We calculated transverse speed of sound and maximum zone-centre phonon frequency without LO shift for 13 crystals with the Heusler structure. The method was PBEsol, and the program was VASP 6.6.1.

| crystal | transverse speed of sound (km/s) | max. phonon at Γ, no LO shift (cm⁻¹) |
|---|---|---|
| CrAlFe2 | 4.090 | 394.1 |
| ScAlNi2 | 3.290 | 312.4 |
| AlRu2Mo | 3.147 | 318.9 |
| ScInNi2 | 2.743 | 247.2 |
| ScGaNi2 | 2.734 | 277.6 |
| ScInCu2 | 2.613 | 236.8 |
| ZrInNi2 | 2.612 | 202.3 |
| FeOs2Sn | 2.470 | 216.0 |
| MgNi2Sb | 2.466 | 284.2 |
| LiIn2Rh | 2.233 | 341.4 |
| KNa2Sb | 2.137 | 145.8 |
| Ac2ZnHg | 1.492 | 88.1 |
| Cs2HgS | 1.205 | 97.5 |

The transverse speed of sound and the maximum zone-centre phonon frequency without LO shift tend to rise together. One exception involves ScInNi2 and LiIn2Rh. Of the two, ScInNi2 has the higher transverse speed of sound, 2.743 km/s to 2.233 km/s. Its maximum zone-centre phonon frequency without LO shift, at 247.2 cm⁻¹, is lower than the 341.4 cm⁻¹ of LiIn2Rh. ScInCu2 likewise runs against the tendency when compared with MgNi2Sb. The transverse speed of sound of ScInCu2 is 2.613 km/s, which is higher than the 2.466 km/s of MgNi2Sb. Its maximum zone-centre phonon frequency without LO shift, however, is 236.8 cm⁻¹ and thus lower than 284.2 cm⁻¹. The highest transverse speed of sound belongs to CrAlFe2. The lowest belongs to Cs2HgS.